## The maximum zone-centre phonon frequency without LO shift, minimum optical phonon frequency and formation energy of crystals of space group P4/nmm

Using r2SCAN in VASP 6.6.1, we calculated the maximum zone-centre phonon frequency without LO shift, minimum optical phonon frequency and formation energy of 7 crystals of space group P4/nmm, and the results are collected in the table below. Mean atomic masses come straight from the formulae rather than from the calculations.

| crystal | max. phonon at Γ, no LO shift (cm⁻¹) | min. optical phonon at Γ (cm⁻¹) | formation energy (eV/atom) | mean atomic mass (u) |
|---|---|---|---|---|
| MgCuP | 346 | 100.2 | -0.492 | 39.61 |
| HfSiSe | 339 | 93.2 | -1.103 | 95.18 |
| RbMgSb | 262 | 63.5 | -0.731 | 77.18 |
| BaCdAsF | 257 | 56.6 | -2.103 | 85.92 |
| RbCdP | 247 | 71.2 | -0.450 | 76.28 |
| RbKS | 202 | 46.0 | -1.215 | 52.21 |
| KCdSb | 145 | 26.3 | -0.518 | 91.09 |

Where the maximum zone-centre phonon frequency without LO shift is higher, the minimum optical phonon frequency is usually higher as well. One pair that breaks the pattern is RbMgSb and RbCdP. Although RbMgSb has a higher maximum zone-centre phonon frequency without LO shift (262 cm⁻¹, compared with 247 cm⁻¹ for RbCdP), its minimum optical phonon frequency is lower (63.5 cm⁻¹, compared with 71.2 cm⁻¹). The maximum zone-centre phonon frequency without LO shift spans the range from 145 cm⁻¹ for KCdSb to 346 cm⁻¹ for MgCuP. Those 3 crystals that contain cadmium come out at 216 cm⁻¹ for the mean maximum zone-centre phonon frequency without LO shift, and the remaining crystals at 287 cm⁻¹.